### Crystals that contain copper: mean nearest-neighbour distance and Fermi velocity

We calculated the mean nearest-neighbour distance and Fermi velocity of 11 crystals that contain copper. The method was WC, and the program was Quantum ESPRESSO 7.5. The mean atomic mass is not a calculated result. It follows directly from the chemical formula.

```
crystal                mean nearest-neighbour distance (Å)  mean Fermi velocity (×10⁵ m/s)  mean atomic mass (u)
InCu2Ag (P-3m1)                                      2.682                            9.50                    87
MnCuSb (half-Heusler)                                2.593                            5.69                    80
Co2CuAg (P-6m2)                                      2.522                            3.08                    72
AlCu2Ag (P-3m1)                                      2.582                            8.15                    65
NiCu (P4/mmm)                                        2.467                            2.55                    61
Al2CuAg (Heusler)                                    2.669                            9.10                    56
AlCo2Cu (P-6m2)                                      2.464                            2.06                    52
Al2CoCu (Heusler)                                    2.500                            5.61                    44
CuO (P4_2/mmc)                                       1.931                            3.07                    40
Al3Cu (Cu3Au type)                                   2.750                           12.90                    36
CaCuO2 (P4/mmm)                                      2.054                            6.69                    34
```

In this table, Fermi velocity and mean nearest-neighbour distance mostly rise together. A few crystals may depart from this. CaCuO2 and Co2CuAg run against this trend. CaCuO2 has the higher Fermi velocity (6.69 ×10⁵ m/s against 3.08 ×10⁵ m/s). Yet its mean nearest-neighbour distance is smaller, at 2.054 Å against 2.522 Å. The Fermi velocity of Al3Cu is the highest in this set, at 12.90 ×10⁵ m/s. At the other end, AlCo2Cu has a Fermi velocity of 2.06 ×10⁵ m/s.